Calculated density, formation energy and volume per atom of crystals that contain tin

Calculations with rev-vdW-DF2 in VASP provided the density, formation energy and volume per atom of 11 crystals that contain tin, which are presented in the following table.

```json
[
  {"crystal": "CaSn3O4 (Cm)", "density (g/cm³)": 5.57, "formation energy (eV/atom)": -1.74, "volume per atom (Å³)": 17.15},
  {"crystal": "NiSnI6 (R3)", "density (g/cm³)": 5.52, "formation energy (eV/atom)": -0.56, "volume per atom (Å³)": 35.32},
  {"crystal": "Nb2PtSnSe8 (P3m1)", "density (g/cm³)": 6.82, "formation energy (eV/atom)": -0.56, "volume per atom (Å³)": 22.96},
  {"crystal": "Pt2SnS6 (C2/m)", "density (g/cm³)": 6.22, "formation energy (eV/atom)": -0.50, "volume per atom (Å³)": 20.81},
  {"crystal": "Sn8Te2Se5S (Pm)", "density (g/cm³)": 5.95, "formation energy (eV/atom)": -0.42, "volume per atom (Å³)": 28.46},
  {"crystal": "SnPbTeSe (Pm)", "density (g/cm³)": 7.05, "formation energy (eV/atom)": -0.42, "volume per atom (Å³)": 31.34},
  {"crystal": "PtMoSnSe6 (R3)", "density (g/cm³)": 7.05, "formation energy (eV/atom)": -0.33, "volume per atom (Å³)": 23.12},
  {"crystal": "SnTeS (P3m1)", "density (g/cm³)": 5.65, "formation energy (eV/atom)": -0.23, "volume per atom (Å³)": 27.28},
  {"crystal": "GeSnSb2Te5 (R3m)", "density (g/cm³)": 6.20, "formation energy (eV/atom)": -0.14, "volume per atom (Å³)": 31.95},
  {"crystal": "Ge2SnSb2Te6 (R3m)", "density (g/cm³)": 6.22, "formation energy (eV/atom)": -0.13, "volume per atom (Å³)": 30.88},
  {"crystal": "Zr3Ge2Sn3C4 (P3m1)", "density (g/cm³)": 5.84, "formation energy (eV/atom)": 0.20, "volume per atom (Å³)": 19.52}
]
```

No clear relation between volume per atom and formation energy is apparent in this table. The 3 crystals that contain germanium have a mean formation energy of -0.02 eV/atom, compared with -0.59 eV/atom for the remaining ones. With a formation energy of 0.20 eV/atom, Zr3Ge2Sn3C4 stands at the top of the set. CaSn3O4 stands at the bottom, with -1.74 eV/atom.